The table lists distance to the site's neighbours and maximum gap near the Fermi level for 9 bismuth-doped crystals, all calculated with r2SCAN+D3(BJ) in the unnamed code.

| crystal | crystal structure | defect | mean distance to neighbours (Å) | max. gap near the Fermi level (eV) |
|---|---|---|---|---|
| InSiTe3 | P-31m | Bi-doped, cell of 30 atoms | 2.653 | 0.23 |
| HfS3 | P2_1/m | Bi-doped, cell of 32 atoms | 2.925 | 0.32 |
| Sb2AsS2 | C2/m | Bi-doped, cell of 30 atoms | 2.858 | 0.38 |
| Ga4Te3Se | P-3m1 | Bi-doped, cell of 48 atoms | 2.672 | 0.46 |
| GaS | P6_3/mmc | Bi-doped, cell of 32 atoms | 2.722 | 1.15 |
| GaN | wurtzite | Bi-doped, cell of 36 atoms | 2.276 | 1.19 |
| GeS2 | Ibam | Bi-doped, cell of 36 atoms | 2.588 | 1.31 |
| Sr2HfTiO6 | I4/m | Bi-doped, cell of 40 atoms | 2.164 | 1.35 |
| Mg3Zn2O5 | R-3m | Bi-doped, cell of 70 atoms | 2.309 | 2.74 |

Bi-doped Mg3Zn2O5 shows the largest maximum gap near the Fermi level here (2.74 eV), Bi-doped InSiTe3 the smallest (0.23 eV). The distance to the site's neighbours and the maximum gap near the Fermi level tend to move in opposite directions: a crystal whose distance to the site's neighbours is larger usually has a smaller maximum gap near the Fermi level. Against the trend, the maximum gap near the Fermi level of Bi-doped Sb2AsS2 (0.38 eV) is larger than that of Bi-doped InSiTe3 (0.23 eV), even though the distance to the site's neighbours of Bi-doped Sb2AsS2 is larger, 2.858 Å against 2.653 Å.